**Films that contain silicon and their calculated work function and density of states near the Fermi level**

The table below gives work function and density of states near the Fermi level for 6 films that contain silicon. All values were obtained from vdW-DF-C09 calculations carried out in SIESTA 5.4.2. The crystal structures had been relaxed with r2SCAN before these calculations.

```
crystal	crystal structure	film	work function (eV)	DOS within 0.2 eV of the Fermi level (states/eV per atom)
IrSi2(111)	fluorite	13.1 Å	4.998	0.458
CoNi2Si6(100)	Immm	7.6 Å	4.909	0.279
TiSi(100)	Pnma	6.5 Å	2.832	0.578
ZrTiSi4(001)	P2/c	6.4 Å	4.088	0.490
NbSi2(0001)	P6_422	6.6 Å	4.031	0.902
Si2GeSnC2(010)	Cm	5.1 Å	4.943	0.401
```

In general, the density of states near the Fermi level is lower where the work function is larger, with some exceptions. Compared with CoNi2Si6(100), IrSi2(111) has a larger work function (4.998 eV versus 4.909 eV) but a density of states near the Fermi level that is higher (0.458 states/eV per atom versus 0.279 states/eV per atom), contrary to the general tendency. Of all entries, NbSi2(0001) shows the highest density of states near the Fermi level and CoNi2Si6(100) the lowest, at 0.902 states/eV per atom and 0.279 states/eV per atom respectively. For ZrTiSi4(001) and NbSi2(0001), the work function is nearly the same, 4.088 eV and 4.031 eV, whereas the density of states near the Fermi level differs clearly, 0.490 states/eV per atom compared with 0.902 states/eV per atom.